The lattice parameters a of 11 crystals of space group P-3m1 that contain arsenic in this table come from SevenNet-l3i5 calculations in SevenNet. The mean atomic mass is not a calculated result. It follows from the formula.

| crystal | mean atomic mass (u) | a (Å) |
|---|---|---|
| MnNiAs2 | 65.9 | 3.610 |
| SrMg2As2 | 57.2 | 4.442 |
| AlInAs2 | 72.9 | 3.935 |
| SrCa2As2 | 63.5 | 4.861 |
| EuCd2As2 | 105.3 | 4.511 |
| CaMg2As2 | 47.7 | 4.385 |
| CoAgAs2 | 79.2 | 3.855 |
| Mg3As2 | 44.6 | 4.302 |
| Cr3NiAs4 | 64.3 | 3.604 |
| SrHg2As2 | 127.7 | 4.577 |
| MnCrAs2 | 64.2 | 3.687 |

SrCa2As2 has the largest lattice parameter a in the table, 4.861 Å, and Cr3NiAs4 the smallest, 3.604 Å. In this table the mean atomic mass and the lattice parameter a show no clear relation. The mean atomic mass barely separates SrCa2As2 from Cr3NiAs4 (63.5 u, 64.3 u). The lattice parameter a does: 4.861 Å for SrCa2As2, 3.604 Å for Cr3NiAs4.